# Densities of states near the Fermi level across crystals that contain nitrogen

The table lists the densities of states near the Fermi level of 14 crystals that contain nitrogen, calculated with LDA in FLEUR MaX-R8.1. The calculations start from structures already relaxed with r2SCAN. The mean atomic mass does not come from the calculations. It follows from the formula.

```
crystal           DOS within 0.2 eV of the Fermi level (states/eV per atom)  mean atomic mass (u)
TaNbVN3 (P3m1)                                                         0.61                    61
Lu3N2 (R-3m)                                                           0.55                   111
TiNb4N5 (C2/m)                                                         0.43                    49
TaVWN3 (Amm2)                                                          0.41                    76
InCd2N (R-3m)                                                          0.40                    88
Ti4NbC2N3 (R3m)                                                        0.39                    35
Ti4CN3 (C2/m)                                                          0.38                    31
Hf2Ti3CN4 (R-3m)                                                       0.37                    57
Zr3Hf2CN4 (R-3m)                                                       0.30                    70
HfIn3N4 (Pm-3m)                                                        0.26                    72
TaMoN (P4/nmm)                                                         0.26                    97
YScGa2N4 (Cmmm)                                                        0.11                    41
TaVN2 (Pmm2)                                                           0.10                    65
TaNbN2 (Pmm2)                                                          0.07                    75
```

TaNbN2 shows the lowest density of states near the Fermi level, 0.07 states/eV per atom, and TaNbVN3 the highest, 0.61 states/eV per atom. The mean atomic mass and the density of states near the Fermi level show no clear relation in this table. Nearly equal mean atomic masses, 76 u for TaVWN3 and 75 u for TaNbN2, come with densities of states near the Fermi level that differ clearly, 0.41 states/eV per atom and 0.07 states/eV per atom.